We calculated the density, Debye temperature and elastic constant C33 for 16 crystals that contain selenium, using PET-OMat-S in UPET, and collected the results in the table that follows. Unlike the other columns, the mean atomic mass follows from the formula alone.

```
crystal     structure  mean atomic mass (u)  density (g/cm³)  elastic Debye temperature (K)  C33 (GPa)
Cd7Te5Se2         R3m                   113             5.45                          163.4         64
SnPb4TeSe4        R3m                   139             7.54                          174.1         51
HgPd2Se3        P-3m1                   108             8.19                          164.6         52
HfSe2           I-42d                   112             5.28                          100.1         17
CdPb2Te2Se     I4/mmm                   143             7.36                          167.9         90
SrLi4Se2I2     P4/mmm                    59             3.39                          196.2         30
Ga2HgSe4          I-4                    94             5.72                          197.3         47
HgCdSe2           R3m                   118             6.44                          160.7         71
Ni2SeS          P-6m2                    57             6.58                          219.3        161
CuPtSeO           R3m                    88            10.00                          262.1        346
MgTiSe3           R-3                    62             4.54                          271.6         85
Cd5HgSeS5        P31m                    83             5.15                          199.6         83
TiCrSe2         P-3m1                    64             5.96                          350.6        131
In2SeN           R-3m                    81             7.16                          287.8        161
PtSe         P4_2/mmc                   137            10.24                          192.2        228
Cd6TeSe4S        P3m1                    96             5.26                          183.0         74
```

TiCrSe2 comes out with the highest Debye temperature in the table, 350.6 K, while HfSe2 has the lowest, 100.1 K. On the whole, the higher the mean atomic mass, the lower the Debye temperature, as a rule rather than without fail. The tendency does not hold for every pair. SnPb4TeSe4 has the higher mean atomic mass (139 u against 112 u for HfSe2), yet its Debye temperature of 174.1 K is higher than that of HfSe2, at 100.1 K. Likewise, if you compare CuPtSeO with SrLi4Se2I2, you find that the mean atomic mass of CuPtSeO is higher, at 88 u versus 59 u, but the Debye temperature of CuPtSeO (262.1 K) is higher than that of SrLi4Se2I2 (196.2 K).